Here are 15 films with (10-10) faces, and for each one we've got the work function and maximum atomic spin moment, computed with PBE using Quantum ESPRESSO.

| crystal | crystal structure | film | work function (eV) | max. spin moment of an atom (μB) |
|---|---|---|---|---|
| Nb3Mn3Sn2As4(10-10) | – | 9 Å, Sn at the surface | 4.5 | 3.282 |
| Co2Pd(10-10) | P6_3/mmc | 14.5 Å | 4.5 | 2.087 |
| CrSb(10-10) | – | 10 Å, Sb at the surface | 4.8 | 3.086 |
| Hf2CrN3(10-10) | P-3m1 | 8.2 Å | 3.8 | 1.795 |
| FeGe(10-10) | P6/mmm | 10.0 Å | 4.4 | 2.133 |
| Ni(10-10) | hcp | 12.9 Å | 4.9 | 0.782 |
| MnFeTe2(10-10) | P-3m1 | 10.8 Å | 4.6 | 3.646 |
| MnBi(10-10) | NiAs type | 3.7 Å | 4.1 | 3.684 |
| Zn3NiO4(10-10) | – | 11 Å, Ni at the surface | 5.4 | 1.389 |
| NiPd(10-10) | P-3m1 | 7.0 Å | 5.1 | 0.849 |
| FeNi(10-10) | R-3m | 3.6 Å | 4.5 | 2.888 |
| Ti4Ag(10-10) | – | 13 Å, Ag at the surface | 4.3 | 0.680 |
| MnZnTe2(10-10) | P-3m1 | 3.6 Å | 4.6 | 4.144 |
| Fe2Si(10-10) | P-3m1 | 10.2 Å | 4.6 | 2.593 |
| Cr3Sb2P(10-10) | – | 10 Å, P at the surface | 4.6 | 2.919 |

The largest maximum atomic spin moment in the table belongs to MnZnTe2(10-10), at 4.144 μB, and the smallest to Ti4Ag(10-10), at 0.680 μB. If you try to line up maximum atomic spin moment against work function here, no pattern really shows up. The 4 crystals that contain manganese have a mean maximum atomic spin moment of 3.689 μB, the rest 1.927 μB.